The formation energy, density and mean nearest-neighbour distance of 6 crystals of space group P1 were calculated with SevenNet-l3i5. The program was SevenNet. The results are in the table. The mean atomic mass does not come from the calculations. It is found from the formula alone.

| crystal | mean atomic mass (u) | formation energy (eV/atom) | density (g/cm³) | mean nearest-neighbour distance (Å) |
|---|---|---|---|---|
| Al3GaPb2O8 | 50 | -2.2923 | 5.5 | 1.8570 |
| La9Pd5Pt | 132 | -0.7298 | 7.7 | 2.9993 |
| Zr3HfO8 | 48 | -3.3990 | 6.6 | 2.1031 |
| Zr7HfO16 | 45 | -3.3646 | 6.1 | 2.1307 |
| Zr3HfSe8 | 90 | -1.2222 | 6.4 | 2.7149 |
| Zr3HfS8 | 59 | -1.4588 | 4.8 | 2.5754 |

The formation energy ranges from -3.3990 eV/atom for Zr3HfO8 to -0.7298 eV/atom for La9Pd5Pt. The mean atomic mass and the formation energy mostly rise together. A crystal with a higher mean atomic mass usually has a higher formation energy. Compare Zr3HfO8 and Zr7HfO16. The mean atomic mass is higher for Zr3HfO8, 48 u against 45 u. Still, the formation energy of Zr3HfO8 is lower, -3.3990 eV/atom against -3.3646 eV/atom. Now group the crystals. Those that contain oxygen number 3. Their formation energy averages -3.0186 eV/atom, against -1.1369 eV/atom for the others.